# Work function and density of states near the Fermi level of films with (11-20) faces from calculation

The following table gives work function and density of states near the Fermi level for 9 films with (11-20) faces. The values were obtained with PBEsol, as implemented in GPAW 26.7.0.

```
crystal          crystal structure                    film  work function (eV)  DOS within 0.2 eV of the Fermi level (states/eV per atom)
NiCuTeSe(11-20)                R3m                   7.3 Å                4.77                                                       0.53
CrCdSe2(11-20)                 R3m                   6.2 Å                4.53                                                       0.38
Ti(11-20)                   P6/mmm                  11.3 Å                4.50                                                       1.42
NbMoAs2(11-20)               P-6m2                   4.8 Å                4.34                                                       0.71
Ag6Au(11-20)                   R-3                   7.6 Å                4.25                                                       0.25
AlBSbN(11-20)                  R3m                  10.2 Å                4.16                                                       0.13
LaHg2(11-20)                     –  8 Å, Hg at the surface                3.87                                                       0.99
ScTaC2(11-20)                 R-3m                   6.3 Å                3.54                                                       0.20
HfVN2(11-20)                 P-6m2                   3.6 Å                2.77                                                       0.59
```

In this set, HfVN2(11-20) has the smallest work function, 2.77 eV, and NiCuTeSe(11-20) the largest, 4.77 eV. In this table, the density of states near the Fermi level and the work function show no clear relation.